## Computed maximum shift of a host atom, outward shift of the neighbours and density of states near the Fermi level of selected point defects in crystals that contain carbon

In the table, calculated values of the maximum shift of a host atom, outward shift of the neighbours and density of states near the Fermi level are given for 7 point defects in crystals that contain carbon. The calculations were performed with the unnamed plane-wave code at the r2SCAN level.

```
crystal    crystal structure                                             defect  max. shift of a host atom (Å)  mean outward shift of neighbours (Å)  DOS within 0.4 eV of the Fermi level (states/eV per atom)
W5Mo2C7                   Cm          W vacancy (site 4 of 5), cell of 41 atoms                           0.15                                 0.122                                                       0.20
Hf3Nb2C5                R-3m                Hf-on-Nb antisite, cell of 30 atoms                           0.02                                 0.024                                                       0.24
TaNbSi2C4               P3m1  Nb-on-Si antisite (site 1 of 2), cell of 32 atoms                           0.18                                 0.132                                                       0.32
TaNb2C3                 P2/m          C vacancy (site 3 of 4), cell of 23 atoms                           0.05                                 0.043                                                       0.34
ZrTi2C3                P-3m1                       Zr vacancy, cell of 23 atoms                           0.08                                 0.075                                                       0.28
ZrHfC2                  R-3m                       Zr vacancy, cell of 27 atoms                           0.12                                 0.118                                                       0.29
TiNbC                   P3m1                       Nb vacancy, cell of 26 atoms                           0.11                                 0.061                                                       0.75
```

Among the crystals listed, the outward shift of the neighbours is largest for the Nb-on-Si antisite in TaNbSi2C4, at 0.132 Å, and smallest for the Hf-on-Nb antisite in Hf3Nb2C5, at 0.024 Å. A larger outward shift of the neighbours is, in most cases, accompanied by a larger maximum shift of a host atom. A departure from this tendency is seen for the Zr vacancy in ZrTi2C3 and the Nb vacancy in TiNbC. Although the outward shift of the neighbours of the Zr vacancy in ZrTi2C3 (0.075 Å) is larger than that of the Nb vacancy in TiNbC (0.061 Å), its maximum shift of a host atom is smaller, at 0.08 Å against 0.11 Å. When the crystals are divided according to whether they contain niobium, mean outward shifts of the neighbours of 0.065 Å (for the 4 that do) and 0.105 Å (for the others) are found.